Calculations with PBE+SOC in the unnamed plane-wave code gave the density and volume per atom of the 6 crystals that contain oxygen in this table. The formula alone fixes the mean atomic mass, so it is not a result of the calculations.

| crystal | density (g/cm³) | mean atomic mass (u) | volume per atom (Å³) |
|---|---|---|---|
| LiNbO2 (P6_3/mmc) | 5.63 | 33.0 | 9.72 |
| In2Sn2O7 (Fd-3m) | 6.90 | 52.6 | 12.68 |
| In2Ge2O7 (Fd-3m) | 6.72 | 44.3 | 10.94 |
| KTi2BiO6 (Fm-3m) | 6.03 | 44.0 | 12.12 |
| SnO2 (P4_2/mnm) | 6.63 | 50.2 | 12.57 |
| In2Si2O7 (Fd-3m) | 6.09 | 36.2 | 9.86 |

Crystals with a larger volume per atom mostly have a higher mean atomic mass. KTi2BiO6 breaks this tendency: its volume per atom is larger than that of In2Ge2O7 (12.12 Å³ against 10.94 Å³), yet its mean atomic mass is lower (44.0 u against 44.3 u). The volume per atom grows at every step along In2Si2O7 9.86 Å³, In2Ge2O7 10.94 Å³, In2Sn2O7 12.68 Å³, where one element moves down its group. The largest volume per atom belongs to In2Sn2O7, at 12.68 Å³, and the smallest volume per atom to LiNbO2, at 9.72 Å³.